## Formation energies of crystals that contain tantalum

The table below lists the formation energies of 9 crystals that contain tantalum, calculated with r2SCAN in GPAW. No calculation is needed for the mean atomic mass, which is fixed by the formula of each crystal.

| crystal | mean atomic mass (u) | formation energy (eV/atom) |
|---|---|---|
| Ta3NbO5 (Cm) | 80 | -2.07 |
| Ta2NbGe6 (C222) | 99 | -0.26 |
| TaNbC (P-3m1) | 95 | -0.68 |
| TaWC2 (C2/m) | 97 | -0.25 |
| TaNbN2 (Pc) | 75 | -1.30 |
| ZrTaInC (P-6m2) | 100 | -0.69 |
| TiTaNbN3 (P3m1) | 61 | -1.35 |
| Sr2TaSnO6 (P4/mmm) | 57 | -2.76 |
| HfTaIr6 (Fm-3m) | 189 | -0.80 |

Mean atomic mass and formation energy follow each other loosely: the crystals with a higher mean atomic mass are mostly those with a higher formation energy. An exception is found for HfTaIr6 and TaWC2: HfTaIr6 has the higher mean atomic mass of the two (189 u against 97 u), yet its formation energy is lower (-0.80 eV/atom against -0.25 eV/atom). The highest formation energy in the table is found for TaWC2 (-0.25 eV/atom), and the lowest formation energy for Sr2TaSnO6 (-2.76 eV/atom).

Whether each of these crystals can be made is not settled by calculations like these, and some exist only on paper.